We run HSE06@PBE calculations in GPAW 26.7.0 on 11 sheets that contain chlorine and collect their electron affinity and minimum direct gap in the table below. We don't relax the structures in these runs. That step uses PBE+D3(BJ), a different method, and happens first.

| crystal | form | electron affinity (eV) | minimum direct gap (eV) |
|---|---|---|---|
| MgCl2 | 2 layers | 1.899 | 7.312 |
| CaCl2 | parallel, Cl over a deeper Cl | 1.795 | 7.296 |
| YCl3 | 2 layers | 2.851 | 6.421 |
| LuYCl6 | 4 layers | 2.835 | 6.358 |
| ZnCl2 | 5 layers | 3.398 | 5.345 |
| ZnCd2Cl6 | 2 layers | 3.695 | 5.160 |
| CdCl2 | 5 layers | 4.062 | 4.875 |
| AlAgCl4 | 4 layers | 3.157 | 4.667 |
| NaNbCl6 | single layer | 4.677 | 3.932 |
| GaTeCl | 3 layers | 4.069 | 3.007 |
| ZrSnN2Cl2 | 2 layers | 5.257 | 2.816 |

If we compare any two crystals, the one with the larger electron affinity most often has the smaller minimum direct gap. Take ZnCd2Cl6 and AlAgCl4. The electron affinity of ZnCd2Cl6 is larger, 3.695 eV against 3.157 eV, but its minimum direct gap, 5.160 eV, is larger than that of AlAgCl4, 4.667 eV. The electron affinity doesn't separate CdCl2 from GaTeCl (4.062 eV against 4.069 eV), but the minimum direct gap does: 4.875 eV against 3.007 eV.